## The volume per atom and band gap of crystals of space group P6_3mc

We calculated the volume per atom and band gap of 13 crystals of space group P6_3mc. The calculations used LDA and were run in GPAW. The mean atomic mass comes from the formula, not from the calculations.

```
crystal  volume per atom (Å³)  band gap (eV)  mean atomic mass (u)
WTeS                    20.02          0.482                 114.5
CuCSN                   15.95          1.722                  30.4
MoSiC2                  11.25          0.000                  37.0
TaBiC2                  17.86          0.000                 103.5
ScAuGe                  17.74          0.000                 104.9
Ga4SbP3                 21.75          0.546                  61.7
TaGeC2                  12.85          0.000                  69.4
TiGeO4                  22.40          4.449                  30.7
AuCSN                   20.01          0.894                  63.8
WSiC2                   11.30          0.000                  59.0
K5AuAsP                 30.60          0.509                  62.3
TiC                     11.22          0.000                  29.9
AgCSN                   20.40          1.979                  41.5
```

The series CuCSN 1.722 eV, AgCSN 1.979 eV, AuCSN 0.894 eV replaces one element by the next one down its group. The band gap neither rises nor falls all the way. In general, a larger band gap goes with a larger volume per atom. CuCSN and WTeS go against this. CuCSN has a larger band gap (1.722 eV against 0.482 eV), yet its volume per atom is smaller (15.95 Å³ against 20.02 Å³).

Calculated with LDA, band gaps tend to fall below measured values. These calculations do not show whether all of these crystals can be made. Some exist only on paper.